Calculated band gaps of crystals of space group R-3m that contain chlorine

This table collects GLLB-SC results for the band gaps of 13 crystals of space group R-3m that contain chlorine. I performed the calculations with GPAW. Before these calculations, I relaxed the crystal structures with a different method, PBEsol. Unlike the other columns, the mean atomic mass requires no calculation and is derived from the formula alone.

```
crystal    mean atomic mass (u)  band gap (eV)
Ba2PCl                       85           2.78
Li4PCl                       16           2.79
Ca2PCl                       37           3.06
Sr2PCl                       60           3.23
LiInCl4                      44           4.00
Li4NCl                       13           4.19
Mg2NCl                       25           4.87
LiAgCl2                      46           4.95
Ba2CuClO2                    68           5.03
Sr2BN2Cl                     42           5.23
BaCdCl2F2                    60           6.75
CaPbCl4                      65           6.79
BaZnCl2F2                    52           6.99
```

- In terms of band gap, BaZnCl2F2 (6.99 eV) and Ba2PCl (2.78 eV) mark the two ends of the set.
- Within this table, the mean atomic mass and the band gap appear to be unrelated.
- Along the series Ca2PCl 3.06 eV, Sr2PCl 3.23 eV, Ba2PCl 2.78 eV, the band gap does not change in one direction throughout.
- The 4 crystals that contain phosphorus have a mean band gap of 2.96 eV, against 5.42 eV for the rest.